**Films with (110) faces that contain platinum compared by surface energy and mean nearest-neighbour distance**

The table below lists 17 films with (110) faces that contain platinum with their surface energy and mean nearest-neighbour distance, all of them calculated with PBEsol in VASP 6.6.1.

| crystal | crystal structure | film | surface energy (J/m²) | mean nearest-neighbour distance (Å) |
|---|---|---|---|---|
| CdPtPb(110) | half-Heusler | 6.9 Å | 0.805 | 2.76 |
| YPtSb(110) | half-Heusler | 13.8 Å | 1.316 | 2.76 |
| HgPtSn(110) | half-Heusler | 6.8 Å | 0.847 | 2.74 |
| In2Pt(110) | antifluorite | 4.5 Å | 0.980 | 2.73 |
| Pt(110) | fcc | 12.5 Å | 2.285 | 2.69 |
| Mg2AgPt(110) | P4/mmm | 8.8 Å | 1.146 | 2.69 |
| YZnPt(110) | I4mm | 5.0 Å | 0.960 | 2.64 |
| FePt(110) | P4/mmm | 7.6 Å | 2.569 | 2.61 |
| Cu2AgPt(110) | Pmm2 | 6.6 Å | 1.411 | 2.58 |
| ZrPtSi(110) | half-Heusler | 10.7 Å | 2.185 | 2.55 |
| CsRbPt3S4(110) | Fmm2 | 11.0 Å | 0.890 | 2.54 |
| Ga2NiPt(110) | P4/mmm | 4.2 Å | 1.052 | 2.52 |
| K2PtCl6(110) | Fm-3m | 6.9 Å | 0.102 | 2.51 |
| Al4CoPtRu2(110) | P4/mmm | 8.4 Å | 2.207 | 2.50 |
| VPtSi(110) | half-Heusler | 8.1 Å | 1.943 | 2.44 |
| CoNiPt(110) | I4mm | 3.7 Å | 2.495 | 2.37 |
| PdPtS2(110) | Pmm2 | 15.1 Å | 0.808 | 2.28 |

Sorting by mean nearest-neighbour distance leaves the surface energies scattered, so for this set there is no clear link between them. The mean nearest-neighbour distance of K2PtCl6(110) is 2.51 Å and that of Al4CoPtRu2(110) is 2.50 Å, about the same. Their surface energies, though, come out quite different: 0.102 J/m² and 2.207 J/m².